### Band gaps of crystals of space group R3m

Given below are band gaps of 19 crystals of space group R3m, as calculated with PBEsol using FLEUR. The crystal structures had been relaxed with a different method, LDA, before these calculations. Mean atomic masses are taken from the formulas, not from the calculations.

| crystal | band gap (eV) | mean atomic mass (u) |
|---|---|---|
| TaCo3CuW | 0.00 | 101 |
| Pt4Si3Ge | 0.00 | 117 |
| TaWN | 0.00 | 126 |
| GePbBi2 | 0.00 | 174 |
| SnPbBi2 | 0.00 | 186 |
| GaInSbAs | 0.00 | 95 |
| ZnCdTeSe | 0.00 | 96 |
| GeS | 0.22 | 52 |
| MgHgSe2 | 0.26 | 96 |
| Pb4Te2SeS | 0.30 | 149 |
| Al4SbAs2P | 0.31 | 51 |
| Al2SbAs | 0.49 | 63 |
| CdPbTe2 | 0.74 | 144 |
| CdPbSe2 | 0.90 | 119 |
| MgZnSe2 | 1.68 | 62 |
| Sc2GaIn2N5 | 1.73 | 46 |
| CaSnO3 | 1.78 | 41 |
| BaTiO3 | 2.15 | 47 |
| K2TaNbO6 | 2.19 | 45 |

The 3 crystals that contain oxygen have a mean band gap of 2.04 eV, the others a mean of 0.41 eV. Where the band gap is larger, the mean atomic mass is usually lower. The trend is not followed by CdPbTe2 and GaInSbAs. The band gap of CdPbTe2 is larger (0.74 eV, against 0.00 eV for GaInSbAs), while the mean atomic mass of CdPbTe2, at 144 u, is higher than the 95 u of GaInSbAs.